The table below collects the lattice parameter c and volume per atom for 13 crystals of space group Cmmm that contain nitrogen, computed with PET-MAD-S 1.6 in UPET.

| crystal | c (Å) | volume per atom (Å³) |
|---|---|---|
| Al7InN8 | 2.917 | 8.862 |
| Si4CN3 | 2.938 | 8.975 |
| YAl3N4 | 3.043 | 9.905 |
| Sc3GaN4 | 3.132 | 10.893 |
| YScAl2N4 | 3.138 | 10.973 |
| Nb4CN3 | 3.142 | 10.994 |
| Hf3TiN4 | 3.164 | 11.155 |
| Zr2HfNbN4 | 3.211 | 11.721 |
| ZrHfN | 3.267 | 15.713 |
| Zr3HfC2N2 | 3.282 | 12.481 |
| YIn3N4 | 3.353 | 13.076 |
| ZrHf5C2N4 | 4.575 | 12.030 |
| YSc4InN6 | 4.600 | 12.155 |

Of all the crystals here, YSc4InN6 gives the largest lattice parameter c, 4.600 Å, and Al7InN8 the smallest lattice parameter c, 2.917 Å. There's a trend here: go to a larger lattice parameter c and the volume per atom tends to be larger too. Take ZrHf5C2N4 and ZrHfN, though. The lattice parameter c of ZrHf5C2N4 is larger, 4.575 Å to 3.267 Å, but its volume per atom, at 12.030 Å³, is smaller than the 15.713 Å³ of ZrHfN. In lattice parameter c, Zr2HfNbN4 and ZrHfN are almost level, 3.211 Å against 3.267 Å. In volume per atom they are clearly apart, 11.721 Å³ against 15.713 Å³.